**Crystals of space group R3m: Fermi velocity and density of states near the Fermi level**

This table records the Fermi velocity and density of states near the Fermi level calculated for 8 crystals of space group R3m. CP2K was used with PBE+D3 throughout. Before these calculations, all structures had been relaxed with PBE+D3(BJ).

| crystal | mean Fermi velocity (×10⁵ m/s) | DOS within 0.2 eV of the Fermi level (states/eV per atom) |
|---|---|---|
| AlAuSeO | 8.6 | 0.28 |
| Hg2PCl | 3.7 | 0.16 |
| SiPbAs2 | 3.8 | 0.15 |
| InCuNF | 1.9 | 0.23 |
| AlCuSeO | 4.8 | 0.25 |
| AlAgSeO | 8.0 | 0.30 |
| GePbAs2 | 3.6 | 0.16 |
| InAuNF | 1.9 | 0.34 |

Sorting the crystals by Fermi velocity did not bring the densities of states near the Fermi level into any clear order. A mean Fermi velocity of 7.1 ×10⁵ m/s was found for the 3 crystals that contain selenium, compared with 3.0 ×10⁵ m/s for the remaining ones.